Net spin moment per atom, degree of spin polarisation near the Fermi level and density of states near the Fermi level, computed for crystals of space group C2/m

Values of net spin moment per atom, degree of spin polarisation near the Fermi level and density of states near the Fermi level for 12 crystals of space group C2/m are given below. They were computed with CP2K using PBEsol. Mean atomic masses are obtained from the formulas and are independent of the calculations.

| crystal | mean atomic mass (u) | net moment per atom (μB) | degree of spin polarisation (%) | DOS within 0.2 eV of the Fermi level (states/eV per atom) |
|---|---|---|---|---|
| CaTiMn4Si4 | 42.0 | 0.69 | 13.0 | 0.541 |
| FeCo2Pd | 70.0 | 1.68 | 72.8 | 0.996 |
| Fe5Co2 | 56.7 | 2.31 | 21.3 | 0.547 |
| Fe3Ni2Pt | 80.0 | 1.63 | 42.9 | 0.578 |
| VCr2Te4 | 95.0 | 1.28 | 75.1 | 0.525 |
| CaZrMn4Si4 | 46.3 | 0.72 | 1.3 | 0.554 |
| CaHfMn4Si4 | 55.1 | 0.71 | 1.7 | 0.531 |
| Fe5Ni2 | 56.7 | 1.94 | 36.7 | 0.917 |
| FeCo2Pt | 92.2 | 1.68 | 72.1 | 1.127 |
| FeCo2Ni | 58.1 | 1.69 | 70.8 | 1.006 |
| TiCr2S4 | 40.0 | 0.87 | 34.2 | 0.471 |
| Fe2Co3 | 57.7 | 1.97 | 56.7 | 0.877 |

Degree of spin polarisation near the Fermi level: maximum 75.1 % for VCr2Te4, minimum 1.3 % for CaZrMn4Si4. In most cases, the higher the mean atomic mass, the higher the degree of spin polarisation near the Fermi level. CaHfMn4Si4 departs from the tendency relative to TiCr2S4: mean atomic mass 55.1 u against 40.0 u, degree of spin polarisation near the Fermi level 1.7 % against 34.2 %. Its degree of spin polarisation near the Fermi level is thus lower although its mean atomic mass is higher. Mean degree of spin polarisation near the Fermi level: 5.3 % for the 3 crystals that contain calcium, 53.6 % for the rest. With mean atomic mass values of 56.7 u and 57.7 u, Fe5Co2 and Fe2Co3 are close in mean atomic mass. Their degree of spin polarisation near the Fermi level differs clearly: 21.3 % against 56.7 %.

Some of these crystals exist only on paper. Calculations of this kind cannot show which of them can be made.